# Density of states near the Fermi level and work function calculated for films with (101) faces that contain aluminium

We calculated the density of states near the Fermi level and work function of 6 films with (101) faces that contain aluminium with HSE06 in the unnamed code. The results are collected in the table. Structural relaxation was done separately, with r2SCAN, before these calculations.

<table>
<tr><th>crystal</th><th>crystal structure</th><th>film</th><th>DOS within 0.2 eV of the Fermi level (states/eV per atom)</th><th>work function (eV)</th></tr>
<tr><td>Al3CuRu2(101)</td><td>P4/mmm</td><td>11.4 Å</td><td>0.277</td><td>3.863</td></tr>
<tr><td>Ti4AlRu5(101)</td><td>P4/mmm</td><td>8.9 Å</td><td>0.283</td><td>3.492</td></tr>
<tr><td>CrAl(101)</td><td>P4/nmm</td><td>10.6 Å</td><td>0.344</td><td>3.688</td></tr>
<tr><td>Al4Ni5Cu(101)</td><td>P4/mmm</td><td>11.3 Å</td><td>0.348</td><td>4.236</td></tr>
<tr><td>Ti5AlSb2(101)</td><td>I4/mcm</td><td>11.5 Å</td><td>0.529</td><td>3.824</td></tr>
<tr><td>Sc3AlCu2(101)</td><td>P4/mmm</td><td>9.2 Å</td><td>0.734</td><td>3.582</td></tr>
</table>

Within this set, knowing the work function of a crystal says little about its density of states near the Fermi level. Of the crystals listed, Sc3AlCu2(101) has the highest density of states near the Fermi level (0.734 states/eV per atom) and Al3CuRu2(101) the lowest (0.277 states/eV per atom).